## Computed gap between filled and empty levels and maximum atomic spin moment for point defects in crystals that contain zirconium

We calculate gap between filled and empty levels and maximum atomic spin moment for 9 point defects in crystals that contain zirconium with r2SCAN+D3(BJ), running the unnamed code, and list the results below.

| crystal | crystal structure | defect | gap between filled and empty levels (eV) | max. spin moment of an atom (μB) |
|---|---|---|---|---|
| Ba2ZrO4 | I4/mmm | Sc-doped, cell of 35 atoms | 0.00 | 0.19 |
| SrZrO3 | Pnma | In-doped, cell of 40 atoms | 0.00 | 0.13 |
| ZrHfO4 | P-4m2 | 25% Y | 0.00 | 0.08 |
| Ba2ZrSnO6 | P4/mmm | Ba vacancy, cell of 29 atoms | 0.00 | 0.16 |
| ZrZnN2 | P3m1 | Si-doped, cell of 36 atoms | 0.54 | 0.27 |
| ZrO2 | P4_2/nmc | Re-doped, cell of 48 atoms | 0.54 | 0.58 |
| Zr3TiO8 | P-43m | Bi-doped, cell of 48 atoms | 0.58 | 0.16 |
| ZrI2Cl2 | P2/c | I vacancy, cell of 29 atoms | 0.97 | 0.33 |
| ZrSiO4 | I4_1/amd | V-doped, cell of 48 atoms | 1.41 | 0.96 |

V-doped ZrSiO4 has the largest maximum atomic spin moment in the table, at 0.96 μB, and ZrHfO4 with 25% Y the smallest, at 0.08 μB. We see a general tendency for a larger gap between filled and empty levels to go with a larger maximum atomic spin moment. Compare Bi-doped Zr3TiO8 with Sc-doped Ba2ZrO4: the gap between filled and empty levels of Bi-doped Zr3TiO8 is larger (0.58 eV against 0.00 eV), and still its maximum atomic spin moment is smaller, at 0.16 μB against 0.19 μB.